## Calculated density, lattice parameter a, band gap and lattice parameter b for crystals of space group Fmm2 that contain arsenic

The values below were calculated, not measured. They cover density, lattice parameter a, band gap and lattice parameter b for 7 crystals of space group Fmm2 that contain arsenic and were obtained with PBEsol in the unnamed code. Measured band gaps are usually larger than those calculated with PBEsol.

```
crystal,density (g/cm³),a (Å),band gap (eV),b (Å)
AlGaIn2Sb2As2,5.261,8.5754,0.000,8.654
Al6Ag2As3PTe4,4.595,8.2215,0.692,8.223
Al6Ag2AsP3Te4,4.360,8.1313,0.528,8.134
AlGaIn2As2P2,4.661,8.1139,0.679,8.165
Al3BAs2P2,3.313,7.5437,0.813,7.596
AlB3As2P2,3.864,6.8869,0.510,6.954
AlGaIn2As2N2,5.717,6.7125,0.000,7.870
```

Where the density was higher, the band gap was mostly smaller. The comparison of Al6Ag2As3PTe4 with AlB3As2P2 ran the other way. With 4.595 g/cm³ against 3.864 g/cm³, Al6Ag2As3PTe4 had the higher density, yet its band gap of 0.692 eV was larger than the 0.510 eV of AlB3As2P2. Averaged over the 3 crystals that contain indium, the band gap was 0.226 eV. For the rest it was 0.636 eV.